Below are 11 crystals that contain tellurium with their formation energy and elastic constant C11, each calculated with WC using SIESTA.

| crystal | structure | formation energy (eV/atom) | C11 (GPa) |
|---|---|---|---|
| HgPb2Te3 | P-3m1 | -0.290 | 68 |
| Ga3CuP2Te2 | P-4m2 | -0.237 | 118 |
| FeTe | rock salt | 0.551 | 178 |
| ZnSnTeSe | P3m1 | -0.216 | 47 |
| MgHgTe2 | P3m1 | -0.481 | 55 |
| HfRuTe | half-Heusler | -0.576 | 242 |
| RbTlTe2 | P6_3/mmc | -0.427 | 35 |
| PbTe | rock salt | -0.405 | 132 |
| Cd3TeS2 | I-4m2 | -0.511 | 83 |
| HgTe | wurtzite | -0.153 | 60 |
| Cd3PbTe4 | P-43m | -0.183 | 49 |

The table places FeTe at the top in formation energy with 0.551 eV/atom and HfRuTe at the bottom with -0.576 eV/atom. The formation energy and the elastic constant C11 show no clear relation in this table.